## Computed values of Young's modulus, minimum optical phonon frequency, band gap and density of states near the Fermi level for crystals of four elements

Every value in the table below is a calculated one: VASP was used with PBEsol to obtain the Young's modulus, minimum optical phonon frequency, band gap and density of states near the Fermi level of 8 crystals of four elements.

| crystal | Young's modulus (GPa) | min. optical phonon at Γ (cm⁻¹) | band gap (eV) | DOS within 0.2 eV of the Fermi level (states/eV per atom) |
|---|---|---|---|---|
| BaNa2BrN (P4/mmm) | 51 | 38.01 | 0.00 | 0.3 |
| Al2GaAsN2 (P3m1) | 121 | 68.94 | 0.00 | 0.2 |
| Co2NiMo2Si4 (P3m1) | 156 | 80.67 | 0.00 | 0.5 |
| Nb4Al2CN (P-3m1) | 252 | 84.25 | 0.00 | 0.4 |
| Al2InAsN2 (I-4m2) | 128 | 113.06 | 0.00 | 0.2 |
| AlAgPtRu (F-43m) | 155 | 137.45 | 0.00 | 0.9 |
| HfTi2CN2 (I4/mmm) | 476 | 188.37 | 0.00 | 0.4 |
| NbVBC (P3m1) | 400 | 253.41 | 0.00 | 0.5 |

HfTi2CN2 stands out with the highest Young's modulus in the table (476 GPa), while the lowest Young's modulus belongs to BaNa2BrN (51 GPa). If you sort the table by Young's modulus, you will find that a higher Young's modulus generally means a higher minimum optical phonon frequency. Look at Co2NiMo2Si4 and Al2InAsN2 to see that the rule is not strict: Co2NiMo2Si4 has a higher Young's modulus (156 GPa against 128 GPa), but a lower minimum optical phonon frequency (80.67 cm⁻¹ against 113.06 cm⁻¹). If we separate out the 3 crystals that contain carbon, their Young's modulus averages 376 GPa, against 122 GPa for the others.